Summary of computed Young's modulus, density and Poisson's ratio for crystals that contain lithium

For 8 crystals that contain lithium, the Young's modulus, density and Poisson's ratio were calculated with WC using SIESTA. The results are given in the table below.

| crystal | structure | Young's modulus (GPa) | density (g/cm³) | Poisson's ratio |
|---|---|---|---|---|
| LiH | rock salt | 98.88 | 0.822 | 0.068 |
| LiBeP | P4/nmm | 114.84 | 2.009 | 0.209 |
| Li2ZrF6 | P-31m | 95.42 | 3.617 | 0.234 |
| Li2HfF6 | P-31m | 98.88 | 5.117 | 0.235 |
| Li2S | P6_3/mmc | 61.28 | 1.817 | 0.277 |
| LiPd | CsCl type | 86.98 | 7.366 | 0.325 |
| Li2AgF3 | P6_3/mcm | 59.23 | 4.602 | 0.354 |
| LiAg2Br3 | Cmmm | 34.45 | 5.634 | 0.366 |

On the whole, the density and the Poisson's ratio rose together: crystals whose density was higher mostly also had a higher Poisson's ratio. An exception was Li2ZrF6, whose density of 3.617 g/cm³ exceeded the 1.817 g/cm³ of Li2S, while its Poisson's ratio of 0.234 was lower than the 0.277 of Li2S. Among these crystals, the density reached its maximum of 7.366 g/cm³ for LiPd and its minimum of 0.822 g/cm³ for LiH.